For 9 crystals of four elements, we calculated the density and mean nearest-neighbour distance with PBE, using VASP, and gathered the results in the table. Mean atomic masses need no calculations of this kind, since the formula fixes them.

```
crystal     structure  mean atomic mass (u)  density (g/cm³)  mean nearest-neighbour distance (Å)
MgAu2SiO4       P-3m1                    64            7.564                               1.9683
MgHg4Te4Se        I-4                   142            6.698                               2.7771
Zn2Hg2SeS3         Pm                    88            6.048                               2.4513
SrCaHgSn        I-4m2                   112            5.999                               3.4251
Zr6TiGeO16         C2                    38            5.664                               1.9734
Co2PdRuSi8        R3m                    46            5.359                               2.3437
KTeSeO6          Imma                    38            4.344                               2.0572
AlGa2InP4        P222                    51            3.797                               2.4099
NaTiSi2O6        C2/c                    22            3.310                               1.7462
```

A larger mean nearest-neighbour distance mostly comes with a higher mean atomic mass. Co2PdRuSi8 and MgAu2SiO4 go against this trend. Co2PdRuSi8 has the larger mean nearest-neighbour distance (2.3437 Å against 1.9683 Å), yet its mean atomic mass is lower, at 46 u against 64 u. SrCaHgSn has the largest mean nearest-neighbour distance in the table, at 3.4251 Å, and NaTiSi2O6 the smallest, at 1.7462 Å.

Volumes from PBE tend to be a little larger than measured, which makes the densities come out slightly low.